## Calculated values: effective electron mass and band gap of crystals that contain nitrogen

The following 13 crystals that contain nitrogen are shown with effective electron mass and band gap. The calculations used PBEsol and were run in ABINIT 10.8.3. The mean atomic mass was not calculated with the other values. It is taken from the formula.

| crystal | electron mass (mₑ) | mean atomic mass (u) | band gap (eV) |
|---|---|---|---|
| PtN2 (Pa-3) | 0.709 | 74.4 | 1.66 |
| Y2AlBN4 (Pm) | 0.532 | 34.0 | 0.34 |
| Al5GaN6 (P4/mmm) | 0.504 | 24.1 | 2.73 |
| NaLiSi4N6 (Cm) | 0.471 | 18.9 | 4.53 |
| Al5InN6 (P4/mmm) | 0.403 | 27.8 | 2.25 |
| GaBN2 (P3m1) | 0.383 | 27.1 | 3.32 |
| GaAl3N4 (P-4m2) | 0.372 | 25.8 | 3.11 |
| YGa2BN4 (Pm) | 0.218 | 36.9 | 1.37 |
| ScInN2 (C2/m) | 0.169 | 46.9 | 1.14 |
| Al2InP2N (Imm2) | 0.156 | 40.8 | 0.85 |
| Ga6AsN5 (P31m) | 0.126 | 46.9 | 1.00 |
| Al2GaIn5N8 (Cm) | 0.094 | 50.6 | 0.56 |
| AlGa2In3N6 (P3m1) | 0.085 | 49.6 | 0.47 |

- NaLiSi4N6 has the largest band gap in the table, 4.53 eV. Y2AlBN4 has the smallest band gap, 0.34 eV.
- The band gap and the mean atomic mass tend to run opposite. A larger band gap usually comes with a lower mean atomic mass.
- Compare PtN2 and Y2AlBN4. The band gap is larger for PtN2 (1.66 eV) than for Y2AlBN4 (0.34 eV). The mean atomic mass is higher for PtN2 (74.4 u) than for Y2AlBN4 (34.0 u).
- The mean band gap is 1.05 eV for the 5 crystals that contain indium and 2.26 eV for the rest.

Not all of these crystals may be possible to make. The calculations do not show this. Some are known only on paper.